This table contains 14 crystals of space group I4mm that contain nitrogen together with their longitudinal speed of sound, bulk modulus, density and Poisson's ratio, each calculated with PET-OMat-S as implemented in UPET 0.3.1.

\begin{tabular}{lrrrr}
\hline
crystal & longitudinal speed of sound (km/s) & bulk modulus (GPa) & density (g/cm³) & Poisson's ratio \\
\hline
HfTiSnN3 & 5.508 & 149.49 & 8.96 & 0.245 \\
Ta4SeS3N4 & 5.512 & 193.34 & 9.98 & 0.313 \\
Ta4CrRu3N4 & 5.832 & 273.78 & 13.11 & 0.296 \\
Ta4Cr3RuN4 & 6.154 & 291.55 & 12.53 & 0.296 \\
ZrHfCrN3 & 6.671 & 231.80 & 9.05 & 0.266 \\
Hf2Ti2NbN5 & 6.753 & 261.07 & 9.42 & 0.291 \\
Hf2Ti2VN5 & 6.954 & 253.70 & 9.11 & 0.267 \\
ZrTiNbN3 & 7.588 & 247.09 & 6.86 & 0.303 \\
HfTi3NbN5 & 7.685 & 270.49 & 7.73 & 0.280 \\
Ti2MoCN2 & 8.521 & 273.59 & 6.41 & 0.276 \\
Ti2NbCN2 & 8.822 & 260.61 & 6.11 & 0.244 \\
ScAlGaN3 & 8.885 & 209.53 & 5.06 & 0.223 \\
Ti2VC2N & 9.714 & 265.23 & 5.32 & 0.227 \\
Ti7C3N4 & 9.735 & 255.84 & 5.14 & 0.224 \\
\hline
\end{tabular}

With 13.11 g/cm³, the density of Ta4CrRu3N4 is the highest in the set. With 5.06 g/cm³, that of ScAlGaN3 is the lowest. With some exceptions, the crystals with a higher longitudinal speed of sound are those with a lower density. Compared with HfTiSnN3, Ta4Cr3RuN4 has a higher longitudinal speed of sound (6.154 km/s against 5.508 km/s) and nevertheless a higher density (12.53 g/cm³ against 8.96 g/cm³). Averaged over the 3 crystals that contain tantalum, the density is 11.87 g/cm³, while the other crystals give a mean of 7.20 g/cm³.